Crystals of space group P-3m1: maximum atomic spin moment, volume per atom and formation energy

The calculations used PBE+U in VASP and cover 7 crystals of space group P-3m1. For each, the table gives the maximum atomic spin moment, volume per atom and formation energy.

```
crystal,max. spin moment of an atom (μB),volume per atom (Å³),formation energy (eV/atom)
Ba2VInO6,0.0,14.3,-2.665
Ba3V2ZnO9,0.0,13.0,-2.727
V2TlMo4O17,0.5,15.6,-2.035
VTlMo2O8,1.8,18.4,-2.095
Li6Ti2CrF18,2.0,11.1,-3.332
Na2Mn2Ga2O7,3.9,19.1,-1.695
VFe2F9,4.4,14.9,-2.859
```

There is a tendency for the formation energy to be higher where the volume per atom is larger. VTlMo2O8 and V2TlMo4O17 run against this tendency. VTlMo2O8 has the larger volume per atom of the two (18.4 Å³ against 15.6 Å³), yet its formation energy is lower (−2.095 eV/atom against −2.035 eV/atom). The calculations say nothing about whether each of these crystals can be made. Several exist only on paper.